Results for crystals that contain potassium: density, band gap and volume per atom

This table gives the density, band gap and volume per atom of 16 crystals that contain potassium. The values are results of calculations with TPSS in VASP 6.6.1. Unlike the other columns, the mean atomic mass requires no calculation. The formula determines it.

```
crystal	density (g/cm³)	mean atomic mass (u)	band gap (eV)	volume per atom (Å³)
K2PtH6 (Fm-3m)	3.3	31.04	4.43	15.43
KI (rock salt)	2.9	83.00	4.24	47.34
KYO2 (R-3m)	4.1	40.00	4.23	16.26
KLaO2 (R-3m)	4.6	52.50	4.04	18.86
KH (rock salt)	1.4	20.05	3.88	22.97
RbKH2 (P4/mmm)	2.1	31.65	3.31	25.34
KSnSb (P6_3mc)	4.1	93.19	0.36	37.47
KP2 (cubic Laves)	2.7	33.68	0.00	20.61
K2WSnO6 (P4/mmm)	6.0	47.67	0.00	13.09
KIn2SbC (P4mm)	4.7	80.50	0.00	28.67
KGaIn2 (F-43m)	5.3	84.62	0.00	26.63
KSn2 (cubic Laves)	4.8	92.17	0.00	31.95
K2ZrWO6 (P4/mmm)	5.5	44.93	0.00	13.51
KIn2AsC (P4mm)	4.4	71.13	0.00	26.83
KIn3 (Fm-3m)	5.6	95.89	0.00	28.63
KZn2 (cubic Laves)	4.1	56.62	0.00	23.16
```

Crystals with a higher mean atomic mass tend to have a larger volume per atom as well. The rule is not strict. Not every pair follows this. K2WSnO6 has a mean atomic mass of 47.67 u, and KH one of 20.05 u. The volume per atom of K2WSnO6 is smaller, however, at 13.09 Å³ compared with 22.97 Å³. Of all entries, KI has the largest volume per atom (47.34 Å³). At the other end stands K2WSnO6, with 13.09 Å³.